# Volume per atom, band gap and formation energy of crystals that contain magnesium

For 14 crystals that contain magnesium, the volume per atom, band gap and formation energy were calculated with r2SCAN+rVV10, using VASP, and the results are collected in the following table. The mean atomic mass is included for reference. It is derived from the formula, not from the calculations.

```
crystal,structure,volume per atom (Å³),band gap (eV),mean atomic mass (u),formation energy (eV/atom)
BaMgGa3,I-4m2,23.32,0.00,74.2,-0.4634
MgGe4SnO6,Pmm2,14.79,0.54,44.1,-1.4530
Mg4Pd,Ccce,21.59,0.00,40.7,-0.1422
Mg2Sc6O,Fm-3m,20.80,0.00,37.1,-0.7350
MgGe5O6,Pmm2,14.29,0.73,40.3,-1.4089
MgAsSe3,R-3,24.81,1.74,67.2,-0.6107
Mg3ICl5,P31m,24.83,5.42,41.9,-2.0684
MgPSe3,R-3,23.82,2.44,58.4,-0.7298
MgSiO3,R-3,8.69,7.13,20.1,-3.0723
LiMgAs,half-Heusler,19.37,1.71,35.4,-0.8872
MgSiAs2,I-42d,23.20,1.44,50.6,-0.4069
NaMg2As2,R-3m,23.01,0.00,44.3,-0.4664
MgSnSe2,P-6m2,32.69,0.00,75.2,-0.6932
MgCdS2,R3m,23.74,2.39,50.2,-1.2455
```

A tendency can be seen in the table: a higher mean atomic mass mostly comes with a larger volume per atom. BaMgGa3 and Mg3ICl5 form an exception: with mean atomic mass values of 74.2 u and 41.9 u, the volume per atom of BaMgGa3 (23.32 Å³) is smaller than that of Mg3ICl5 (24.83 Å³). The largest volume per atom is found for MgSnSe2 and the smallest for MgSiO3.